Calculations with RPBE in SIESTA gave the band gap, volume per atom and formation energy of 16 crystals that contain oxygen, which are collected in the table below. No calculation was needed for the mean atomic mass, which was derived from the formula of each crystal.

\begin{tabular}{lrrrr}
\hline
crystal & band gap (eV) & mean atomic mass (u) & volume per atom (Å³) & formation energy (eV/atom) \\
\hline
Y2O3 (R-3c) & 4.6 & 45.2 & 15.1 & -3.4622 \\
ScTaO4 (P2/c) & 4.0 & 48.3 & 12.1 & -3.1088 \\
ScAlO3 (R3c) & 4.6 & 24.0 & 10.2 & -3.1046 \\
HfTiSi2O8 (Immm) & 1.3 & 34.2 & 10.1 & -2.7094 \\
Ta2O5 (I4/mmm) & 1.6 & 63.1 & 19.4 & -2.6666 \\
HfTiV2O8 (P2) & 0.0 & 38.0 & 12.3 & -2.6465 \\
Ca2CrWO8 (I-4m2) & 2.8 & 37.0 & 15.4 & -2.5840 \\
Ba2Br2O (Cmmm) & 3.0 & 90.1 & 33.0 & -2.4265 \\
La2InBiO6 (P-6m2) & 1.4 & 69.8 & 17.8 & -2.2998 \\
HfSiSnO6 (P2) & 3.2 & 46.8 & 20.7 & -2.2906 \\
Mg2ZnCdO4 (P4mm) & 0.7 & 36.3 & 11.4 & -1.8259 \\
WMo3O8 (Cmmm) & 0.0 & 50.0 & 11.4 & -1.7795 \\
Ca2AlAuO4 (P4/mmm) & 0.0 & 46.0 & 13.9 & -1.7605 \\
Re2MoO9 (P4/mmm) & 0.0 & 51.0 & 13.8 & -1.7470 \\
RhO2 (rutile) & 0.0 & 45.0 & 10.9 & -0.7022 \\
Au2O3 (Fdd2) & 0.7 & 88.4 & 14.5 & 0.1268 \\
\hline
\end{tabular}

The largest volume per atom in the table was that of Ba2Br2O (33.0 Å³), and the smallest was that of HfTiSi2O8 (10.1 Å³). The mean atomic mass and the volume per atom generally rose together: a higher mean atomic mass mostly went with a larger volume per atom.

One exception was WMo3O8, whose mean atomic mass of 50.0 u was higher than the 37.0 u of Ca2CrWO8, while its volume per atom, 11.4 Å³, was smaller than that of Ca2CrWO8, 15.4 Å³. The volume per atom of Ba2Br2O was 33.0 Å³ and that of Au2O3 was 14.5 Å³, a clear difference, while their mean atomic mass was nearly equal at 90.1 u and 88.4 u. These calculations did not show whether all of the crystals could actually be made, and some of them existed only on paper.